# Table of density of states near the Fermi level and work function for a set of films that contain lanthanum

The table below lists the density of states near the Fermi level and work function of 16 films that contain lanthanum, all calculated with PBE in VASP. The crystal structures were relaxed beforehand with PBEsol.

```
crystal	crystal structure	film	DOS within 0.2 eV of the Fermi level (states/eV per atom)	work function (eV)
La2Y(10-10)	–	10 Å, Y at the surface	2.03	3.3
La2Lu3Sc(11-20)	–	11 Å, Sc at the surface	1.86	3.2
LaLu(11-20)	–	11 Å, La at the surface	1.71	2.9
BaSr2La(010)	–	13 Å, La at the surface	1.59	2.7
La3Mg(111)	Cu3Au type	8.7 Å	1.36	3.0
LaCu2(11-20)	P6/mmm	10.7 Å	0.82	3.4
La2InNi2(100)	P4/mbm	11.3 Å	0.78	2.7
LaNi2As2(100)	P4/nmm	8.4 Å	0.67	4.0
LaRhSi3(100)	I4mm	4.2 Å	0.65	4.1
LaPd2Ge2(100)	I4/mmm	8.7 Å	0.63	3.9
LaAl3Au(100)	I4mm	4.4 Å	0.61	4.1
La3Sc2Pt10Si5Ge5(010)	–	11 Å, Sc at the surface	0.52	4.5
La3Lu2Pt10Si5Ge5(010)	–	11 Å, Lu at the surface	0.50	4.4
LaPt2SiGe(010)	–	11 Å, La at the surface	0.45	4.0
LaC2(001)	–	13 Å, C at the surface	0.33	4.0
LaB6(110)	Pm-3m	8.8 Å	0.30	5.0
```

As a rule, though not without exceptions, a crystal with a larger work function in this table has a lower density of states near the Fermi level. An exception to this trend shows up with La2Y(10-10) and La2InNi2(100). Although La2Y(10-10) has the larger work function of the two (3.3 eV against 2.7 eV), its density of states near the Fermi level is higher, at 2.03 states/eV per atom against 0.78 states/eV per atom. The 3 crystals that contain platinum have a mean work function of 4.3 eV, compared with 3.6 eV for the rest.